For 10 crystals that contain oxygen, the electronic permittivity, minimum optical phonon frequency and mean nearest-neighbour distance were calculated with PBEsol using VASP 6.6.1, and the results are collected in the table below. Mean atomic masses are included for reference. They are fixed by the composition and do not come from the calculations.

```
crystal    structure  mean atomic mass (u)  electronic relative permittivity  min. optical phonon at Γ (cm⁻¹)  mean nearest-neighbour distance (Å)
TeO2        P4_12_12                 53.20                             6.148                               64                               1.9184
SnO2          P3_121                 50.24                             3.964                               96                               1.9575
SiCO4         C222_1                 17.35                             2.780                              107                               1.4261
KTi2BiO6       I-42m                 43.98                             8.051                             -144                               2.0751
CaHf2SnO6     P4/mmm                 61.18                             5.804                             -166                               2.1989
AlAuO2      P6_3/mmc                 63.99                             8.736                               58                               1.9660
LaScO3          P3m1                 46.37                             5.078                              134                               2.1798
YNbO4         I4_1/a                 40.97                             4.871                              101                               1.9483
BaTiB2O6         R-3                 30.28                             4.190                               83                               1.5733
TiSnPb2O6       Imm2                 67.70                             6.626                              -57                               2.0469
```

- The highest electronic permittivity in the table belongs to AlAuO2 (8.736). The lowest electronic permittivity belongs to SiCO4 (2.780).
- On balance, a higher electronic permittivity goes with a lower minimum optical phonon frequency in this set.
- One departure from the trend involves AlAuO2 and CaHf2SnO6. The electronic permittivity is 8.736 for AlAuO2 and 5.804 for CaHf2SnO6, whereas the minimum optical phonon frequency is 58 cm⁻¹ and -166 cm⁻¹ respectively, so the minimum optical phonon frequency of AlAuO2 is higher despite its higher electronic permittivity.
- In the same way, although the electronic permittivity of LaScO3 (5.078) is higher than that of SnO2 (3.964), the minimum optical phonon frequency of LaScO3 (134 cm⁻¹) is higher than that of SnO2 (96 cm⁻¹).

A negative value in the table below should be read as an imaginary frequency, and it shows that the structure is not stable as it stands.